None of the values below were measured. The longitudinal speed of sound, elastic constant C44, elastic constant C12 and elastic constant C33 of these 18 crystals of three elements were calculated with PET-MAD-S 1.6 in UPET.

```
crystal             longitudinal speed of sound (km/s)  C44 (GPa)  C12 (GPa)  C33 (GPa)
NaMgP (P4/nmm)                                     6.7      41.63          5       95.1
CsRbCl2 (R-3m)                                     2.9      12.52          8       22.3
Ga2TeSe2 (I4_1md)                                  3.2      19.74         13       43.0
Al4Sb3As (P-4m2)                                   4.8      41.11         22       83.0
CsNaF2 (P4/mmm)                                    3.7       8.49         28       66.4
Mg5Te3Se2 (R-3m)                                   4.7      36.06         29      103.7
Li2MgSn (P6_3/mmc)                                 4.5      13.19         30       61.0
SiGe3Sn2 (P3m1)                                    4.4      27.65         37      107.2
BeSnP2 (I-42d)                                     5.9      62.61         50      118.7
BaCdF4 (R-3m)                                      4.1      29.97         76      125.0
ZrMoSi2 (R-3m)                                     6.0     116.82         85      194.1
ScIrSi3 (I4mm)                                     5.2      41.67        117      269.0
ZrHf4N5 (R-3m)                                     5.7     177.30        120      344.9
TaAlC2 (R-3m)                                      7.2     137.45        122      534.9
HfNbN2 (P-6m2)                                     6.5     166.02        139      557.6
Ta3V7C6 (P-62m)                                    6.5      92.97        170      434.4
TaVN2 (P3m1)                                       5.8      33.51        193      400.8
Ta2NbN3 (P-62c)                                    6.4     180.99        208      602.6
```

Where the longitudinal speed of sound is higher, the elastic constant C44 is mostly higher too. Not every pair fits. With a longitudinal speed of sound of 6.7 km/s, NaMgP is ahead of ZrHf4N5 at 5.7 km/s, but its elastic constant C44 of 41.63 GPa is lower than the 177.30 GPa of ZrHf4N5. Ta3V7C6 and Ta2NbN3 have nearly the same longitudinal speed of sound, 6.5 km/s and 6.4 km/s, but clearly different elastic constants C44: 92.97 GPa and 180.99 GPa.